## Table of crystals of three elements with mean nearest-neighbour distance, bulk modulus and elastic constant C13

Below are mean nearest-neighbour distance, bulk modulus and elastic constant C13 for 15 crystals of three elements. All numbers come from our own PET-OMat-S calculations in UPET.

| crystal | structure | mean nearest-neighbour distance (Å) | bulk modulus (GPa) | C13 (GPa) |
|---|---|---|---|---|
| Hf2RuN3 | I4/mmm | 2.146 | 245 | 121 |
| CoNi4Si10 | I4/m | 2.329 | 144 | 123 |
| Al4AsP3 | P3m1 | 2.399 | 77 | 36 |
| Al5NiRh4 | P4/m | 2.561 | 180 | 139 |
| NiPtRu2 | P-6m2 | 2.594 | 263 | 180 |
| Co2RhW | P4/mmm | 2.601 | 254 | 181 |
| Al2Cu2Ag | R3m | 2.615 | 107 | 66 |
| Li18Si3Sn5 | P3m1 | 2.680 | 32 | 4 |
| HgCdSe2 | P3m1 | 2.698 | 42 | 28 |
| ScCdSi | P-6m2 | 2.752 | 72 | 53 |
| ZrAgGe2 | P4/nmm | 2.788 | 97 | 66 |
| In5Sb4As | R3m | 2.812 | 40 | 22 |
| Pb5TeS4 | R-3m | 3.039 | 47 | 36 |
| ThInTe | P4/nmm | 3.165 | 64 | 44 |
| ThSbTe | P4/nmm | 3.240 | 70 | 40 |

We see a general tendency for a larger mean nearest-neighbour distance to go with a lower bulk modulus. Compare ThSbTe with Li18Si3Sn5: the mean nearest-neighbour distance of ThSbTe is larger (3.240 Å against 2.680 Å), and still its bulk modulus is higher, at 70 GPa against 32 GPa. ThSbTe has the largest mean nearest-neighbour distance in the table, at 3.240 Å, and Hf2RuN3 the smallest, at 2.146 Å. Co2RhW and Al2Cu2Ag have nearly the same mean nearest-neighbour distance (2.601 Å and 2.615 Å), but their bulk modulus differs clearly: 254 GPa against 107 GPa.